## Crystals of three elements, band gap and effective electron mass

We calculated band gap and effective electron mass for 9 crystals of three elements with PBE, running GPAW 26.7.0. The values follow. Relaxation of the structures was done earlier, with PBEsol.

| crystal | structure | band gap (eV) | electron mass (mₑ) |
|---|---|---|---|
| TlSbI4 | Cmmm | 0.5 | 0.27 |
| MgAs2O6 | P4_2/mnm | 0.7 | 0.27 |
| Bi3Se4Br | C2/m | 1.0 | 0.41 |
| K5AgS3 | P-62m | 1.2 | 0.32 |
| Ta2Cd2O7 | Fd-3m | 2.1 | 0.32 |
| Rb4HfSe4 | P-43m | 2.6 | 0.38 |
| ScInO3 | R3 | 3.1 | 0.42 |
| Si3SnO8 | Immm | 3.3 | 0.34 |
| MgBe3O4 | Pm | 5.6 | 0.50 |

Crystals with a larger band gap mostly have a larger effective electron mass as well. An exception is Ta2Cd2O7. Its band gap, 2.1 eV, is larger than that of Bi3Se4Br, 1.0 eV, but its effective electron mass, 0.32 mₑ, is smaller than the 0.41 mₑ of Bi3Se4Br.